Below are 11 crystals that contain titanium with their maximum zone-centre phonon frequency without LO shift, density and volume per atom. The values were calculated with r2SCAN+rVV10, using the unnamed plane-wave code. The mean atomic mass is not an output of the calculations but is fixed by the formula.

```json
[
  {"crystal": "ZrTiPb2O6 (I4mm)", "max. phonon at Γ, no LO shift (cm⁻¹)": 819.31, "mean atomic mass (u)": 65, "density (g/cm³)": 8.06, "volume per atom (Å³)": 13.38},
  {"crystal": "TiSiS4 (P-4m2)", "max. phonon at Γ, no LO shift (cm⁻¹)": 613.05, "mean atomic mass (u)": 34, "density (g/cm³)": 2.55, "volume per atom (Å³)": 22.12},
  {"crystal": "TiSnSe2S2 (P3m1)", "max. phonon at Γ, no LO shift (cm⁻¹)": 346.91, "mean atomic mass (u)": 65, "density (g/cm³)": 4.71, "volume per atom (Å³)": 22.81},
  {"crystal": "Ba2ZrTiO6 (Amm2)", "max. phonon at Γ, no LO shift (cm⁻¹)": 717.97, "mean atomic mass (u)": 51, "density (g/cm³)": 6.08, "volume per atom (Å³)": 13.93},
  {"crystal": "Ti2Se2C (I4/mmm)", "max. phonon at Γ, no LO shift (cm⁻¹)": 534.72, "mean atomic mass (u)": 53, "density (g/cm³)": 4.54, "volume per atom (Å³)": 19.44},
  {"crystal": "Cs2TiBr3Cl3 (R3m)", "max. phonon at Γ, no LO shift (cm⁻¹)": 319.45, "mean atomic mass (u)": 73, "density (g/cm³)": 3.88, "volume per atom (Å³)": 31.35},
  {"crystal": "TiAlMoC (P-3m1)", "max. phonon at Γ, no LO shift (cm⁻¹)": 652.59, "mean atomic mass (u)": 46, "density (g/cm³)": 5.66, "volume per atom (Å³)": 13.40},
  {"crystal": "TiPtSi (Pnma)", "max. phonon at Γ, no LO shift (cm⁻¹)": 455.45, "mean atomic mass (u)": 90, "density (g/cm³)": 10.25, "volume per atom (Å³)": 14.64},
  {"crystal": "Ba3HfTi2O9 (P4mm)", "max. phonon at Γ, no LO shift (cm⁻¹)": 726.18, "mean atomic mass (u)": 55, "density (g/cm³)": 6.92, "volume per atom (Å³)": 13.27},
  {"crystal": "ZrTi2Pb3O9 (Cmmm)", "max. phonon at Γ, no LO shift (cm⁻¹)": 815.48, "mean atomic mass (u)": 64, "density (g/cm³)": 8.20, "volume per atom (Å³)": 12.86},
  {"crystal": "ZrTiGe2O6 (I4mm)", "max. phonon at Γ, no LO shift (cm⁻¹)": 864.49, "mean atomic mass (u)": 38, "density (g/cm³)": 4.79, "volume per atom (Å³)": 13.18}
]
```

On the whole, the volume per atom is smaller where the density is higher. TiPtSi and ZrTiGe2O6 go against this. The density of TiPtSi is higher (10.25 g/cm³ against 4.79 g/cm³), but its volume per atom is larger (14.64 Å³ against 13.18 Å³). The larger volume per atom of TiPtSi is outweighed by the mass of its atoms: on average 90 u, against 38 u for ZrTiGe2O6. Because density is mean atomic mass divided by volume per atom, TiPtSi ends up the denser crystal. TiPtSi has the highest density in the table (10.25 g/cm³). The lowest density belongs to TiSiS4 (2.55 g/cm³). TiSnSe2S2 and ZrTiGe2O6 show that a similar density need not mean a similar volume per atom: 4.71 g/cm³ and 4.79 g/cm³, but 22.81 Å³ and 13.18 Å³.